Density of states near the Fermi level, density and mean nearest-neighbour distance of crystals that contain nitrogen

For 11 crystals that contain nitrogen, the density of states near the Fermi level, density and mean nearest-neighbour distance were calculated with AM05 in Quantum ESPRESSO and collected in the table below. Unlike the other columns, the mean atomic mass was derived from the formula rather than calculated.

```
crystal           DOS within 0.2 eV of the Fermi level (states/eV per atom)  density (g/cm³)  mean atomic mass (u)  mean nearest-neighbour distance (Å)
Mn4N (Pm-3m)                                                          0.974            7.797                  46.8                                1.992
Nb4N (Pm-3m)                                                          0.944            8.328                  77.1                                2.302
Hf2N (CdI2 type)                                                      0.810           13.506                 123.7                                2.238
Ta4N (Pm-3m)                                                          0.670           15.995                 147.6                                2.299
TiTaN2 (P-3m1)                                                        0.537           10.545                  64.2                                2.158
WN (WC type)                                                          0.490           16.341                  98.9                                2.181
ZrTi4N5 (I4/m)                                                        0.401            5.947                  35.3                                2.082
MoN (P6_3/mmc)                                                        0.371            9.351                  55.0                                2.143
HfMoN2 (P-6m2)                                                        0.278           11.740                  75.6                                2.187
Nb3MoN4 (P-6m2)                                                       0.272            8.718                  53.8                                2.173
ZrHfCN (P4/mmm)                                                       0.230           10.219                  73.9                                2.290
```

Nb4N showed the largest mean nearest-neighbour distance in the table (2.302 Å), while the smallest mean nearest-neighbour distance, 1.992 Å, was found for Mn4N. A larger mean nearest-neighbour distance mostly went together with a higher mean atomic mass. The tendency did not hold for ZrHfCN and WN. With a larger mean nearest-neighbour distance (2.290 Å against 2.181 Å), ZrHfCN nevertheless had the lower mean atomic mass of the two (73.9 u against 98.9 u). Ta4N and ZrHfCN had nearly the same mean nearest-neighbour distance, 2.299 Å and 2.290 Å, but clearly different values of mean atomic mass, 147.6 u and 73.9 u.